Using VASP with r2SCAN, the maximum atomic spin moment and gap between filled and empty levels of 8 antimony-doped crystals that contain selenium were calculated, and they are listed in the following table.

| crystal | crystal structure | defect | max. spin moment of an atom (μB) | gap between filled and empty levels (eV) |
|---|---|---|---|---|
| MgSe | rock salt | Sb-doped, cell of 54 atoms | 0.244 | 0.000 |
| MgCu2SiSe4 | Pmn2_1 | Sb-doped, cell of 32 atoms | 0.168 | 0.000 |
| Zn5Cd2Se2S5 | R3m | Sb-doped, cell of 42 atoms | 0.257 | 0.000 |
| GeSn2Se5S | – | Sb-doped, sheet, cell of 27 atoms | 0.100 | 0.000 |
| Cd2TeSe | R3m | Sb-doped, cell of 28 atoms | 0.229 | 0.027 |
| Mg6Se5S | C2/m | Sb-doped, cell of 48 atoms | 0.264 | 0.218 |
| Mg2TeSe | Pmn2_1 | Sb-doped, cell of 32 atoms | 0.274 | 0.592 |
| MgBe4Se4S | Imm2 | Sb-doped, cell of 50 atoms | 0.295 | 0.919 |

- On average, the gap between filled and empty levels is 0.346 eV for the 5 crystals that contain magnesium and 0.009 eV for the rest.
- Crystals with a larger maximum atomic spin moment mostly have a larger gap between filled and empty levels as well.
- Sb-doped Zn5Cd2Se2S5 and Sb-doped Cd2TeSe break the pattern. The maximum atomic spin moment is 0.257 μB for Sb-doped Zn5Cd2Se2S5 and 0.229 μB for Sb-doped Cd2TeSe, yet the gap between filled and empty levels of Sb-doped Zn5Cd2Se2S5, 0.000 eV, is smaller than the 0.027 eV of Sb-doped Cd2TeSe.